# Table of formation energy, shear modulus and longitudinal speed of sound for crystals of space group Cc

The following table collects the calculated formation energy, shear modulus and longitudinal speed of sound of 9 crystals of space group Cc. The calculations were carried out in MACE 0.3.16 at the MACE-MPA-0 level.

\begin{tabular}{lrrr}
\hline
crystal & formation energy (eV/atom) & shear modulus (GPa) & longitudinal speed of sound (km/s) \\
\hline
AlGaSe3 & -0.7309 & 20.62 & 3.731 \\
Nb2AsP & -0.8150 & 102.28 & 6.729 \\
Ca2MgTe3 & -1.2357 & 7.90 & 3.525 \\
Ag2PbTe3 & -0.1005 & 4.22 & 2.527 \\
Ca2MgSe3 & -1.5893 & 6.89 & 3.892 \\
Ca2MgS3 & -1.7226 & 10.37 & 5.381 \\
ThPbI2Br4 & -1.4731 & 5.58 & 1.922 \\
HfGeN2O & -1.3104 & 23.14 & 3.622 \\
Mg2SiSnO6 & -2.5000 & 48.04 & 6.031 \\
\hline
\end{tabular}

Crystals with a higher shear modulus tend to have a higher longitudinal speed of sound as well. The tendency does not hold for HfGeN2O and Ca2MgSe3. With a shear modulus of 23.14 GPa, HfGeN2O exceeds Ca2MgSe3 (6.89 GPa), but the longitudinal speed of sound of HfGeN2O, 3.622 km/s, is lower than that of Ca2MgSe3, 3.892 km/s. The series Ca2MgS3 5.381 km/s, Ca2MgSe3 3.892 km/s, Ca2MgTe3 3.525 km/s differs in one element only, taken from successive periods of the same group. The longitudinal speed of sound decreases monotonically along it. It should be kept in mind that these calculations say nothing about whether all of the crystals can be made. Several of them exist only on paper.